## Density, lattice parameter a and lattice parameter b in crystals of space group Ima2 that contain nitrogen

This table gives density, lattice parameter a and lattice parameter b for 11 crystals of space group Ima2 that contain nitrogen, all values calculated with PET-OMat-S in UPET.

| crystal | density (g/cm³) | a (Å) | b (Å) |
|---|---|---|---|
| BaCeNCl3 | 4.18 | 6.21 | 6.8543 |
| Al2PN | 2.70 | 6.97 | 7.0447 |
| MgSiN2 | 2.78 | 5.32 | 7.1654 |
| ZnGeN2 | 4.98 | 5.61 | 7.4694 |
| MgGeN2 | 3.76 | 5.54 | 7.5547 |
| GeSnN2 | 6.33 | 5.70 | 7.8286 |
| TiPbN2 | 7.22 | 5.99 | 8.1502 |
| MgSnN2 | 4.10 | 5.88 | 8.2645 |
| HfPbN2 | 9.36 | 6.20 | 8.4430 |
| Ta3CN2 | 13.73 | 5.88 | 9.0623 |
| Ta2NbCN2 | 11.63 | 5.86 | 9.0956 |

Lattice parameter b and density tend to rise together, a larger lattice parameter b mostly going with a higher density. Although the lattice parameter b of MgSiN2 is larger than that of BaCeNCl3 (7.1654 Å against 6.8543 Å), its density is lower (2.78 g/cm³ against 4.18 g/cm³). In the series MgSiN2 7.1654 Å, MgGeN2 7.5547 Å, MgSnN2 8.2645 Å, where one element moves down a group of the periodic table, the lattice parameter b rises at each step.